## Computed band gap, bulk modulus and Young's modulus of selected crystals that contain oxygen

Here we collect calculated band gap, bulk modulus and Young's modulus for 12 crystals that contain oxygen. The calculations used LDA and were run in the unnamed code.

```
crystal             band gap (eV)  bulk modulus (GPa)  Young's modulus (GPa)
IrO2 (Pa-3)                  0.00                 352                 420.93
LaYAl2O6 (P4/mmm)            3.14                 226                 370.00
ZrGe3O8 (Cmmm)               2.09                 238                 309.80
MoO3 (ReO3 type)             0.00                 238                 309.39
CaTi2PbO6 (P4/mmm)           1.92                 205                 279.48
ZrHf3O8 (Cmmm)               3.77                 233                 271.74
ReMoO6 (P4/mnc)              0.00                 112                 268.10
SrCaSn2O6 (P4/mmm)           1.87                 175                 237.52
Sr2TiBiO6 (P4/mmm)           0.00                 161                 202.49
LuTaO4 (Pc)                  3.58                 172                 193.38
Ag2GePbO4 (P-3m1)            0.00                 108                  69.20
TiO2 (Fd-3m)                 3.37                 101                  49.62
```

In this table there is no clear relation between the band gap and the Young's modulus.

Keep in mind that LDA usually gives band gaps smaller than the measured values. These results do not establish that every crystal listed can be made. Some exist only as computed structures.